Table of mean nearest-neighbour distance and electron affinity for films with (110) faces

All values in the following table come from r2SCAN calculations in the unnamed plane-wave code and give the mean nearest-neighbour distance and electron affinity of 11 films with (110) faces.

```
crystal,crystal structure,film,mean nearest-neighbour distance (Å),electron affinity (eV)
ScAlN2(110),P4/mmm,4.3 Å,2.0369,2.1
ZrGeTe4(110),Cmc2_1,11.6 Å,2.7245,4.2
AlN(110),zinc blende,9.3 Å,1.8409,2.7
HfO2(110),P4_2/mnm,13.8 Å,2.0112,3.4
CuI(110),zinc blende,19.0 Å,2.5764,2.9
NiMoO4(110),Cmcm,9.4 Å,1.7863,4.1
ThCl4(110),I4_1/amd,14.9 Å,2.7010,4.5
BiAsSe(110),Pnma,8.7 Å,2.6180,3.8
HgZnTe2(110),I-42d,13.4 Å,2.6647,4.0
WSiO4(110),I4_1md,4.3 Å,1.7187,5.1
GaBi(110),–,"11 Å, Bi at the surface",2.7335,4.1
```

We could not find any clear connection between the electron affinity and the mean nearest-neighbour distance in these crystals. Of all the crystals in the table, GaBi(110) has the largest mean nearest-neighbour distance at 2.7335 Å, while WSiO4(110) has the smallest at 1.7187 Å.